## Table of maximum zone-centre phonon frequency without LO shift, minimum optical phonon frequency, Debye temperature and Poisson's ratio for crystals of space group R3m that contain nitrogen

Below are the maximum zone-centre phonon frequency without LO shift, minimum optical phonon frequency, Debye temperature and Poisson's ratio of 16 crystals of space group R3m that contain nitrogen. The calculations used PET-OMat-S as implemented in UPET.

```
crystal      max. phonon at Γ, no LO shift (cm⁻¹)  min. optical phonon at Γ (cm⁻¹)  elastic Debye temperature (K)  Poisson's ratio
Al4Ga3As2N5                                790.40                             29.0                            415             0.22
Hf2Ti3C2N3                                 687.49                            103.2                            653             0.23
YScAl2N4                                   684.90                            126.2                            770             0.24
HfCrCN                                     657.83                            140.7                            561             0.24
ZrHf3CN3                                   593.51                             85.9                            510             0.24
Hf3V2CN4                                   634.37                             79.2                            534             0.25
Ti4AlCN4                                   744.88                            108.4                            844             0.26
ScAlIn2N4                                  628.62                             97.3                            590             0.26
Zr2Ti2VN5                                  561.39                            114.2                            709             0.26
AlGa4P4N                                   563.39                             56.9                            430             0.27
GaBN2                                     1050.55                            261.4                            781             0.27
Al2GaB2N5                                 1149.09                            116.0                            840             0.29
TiCrCN                                     665.50                            137.5                            679             0.29
Hf2Nb2N3                                   567.13                             62.4                            423             0.31
AlInSbN                                    659.78                             68.4                            248             0.34
YGaIn3N5                                   632.80                             41.8                            343             0.35
```

Of all entries, Ti4AlCN4 has the highest Debye temperature (844 K) and AlInSbN the lowest Debye temperature (248 K). The Debye temperature and the minimum optical phonon frequency tend to rise together: a higher Debye temperature usually comes with a higher minimum optical phonon frequency.

Ti4AlCN4 and HfCrCN go against this tendency. Ti4AlCN4 has the higher Debye temperature (844 K against 561 K), yet its minimum optical phonon frequency is lower: 108.4 cm⁻¹ against 140.7 cm⁻¹. Similar Debye temperatures do not guarantee similar minimum optical phonon frequencies: YScAl2N4 has 770 K and 126.2 cm⁻¹, GaBN2 has 781 K and 261.4 cm⁻¹. Averaged over the 3 crystals that contain indium, the Debye temperature is 394 K. For the rest it is 627 K.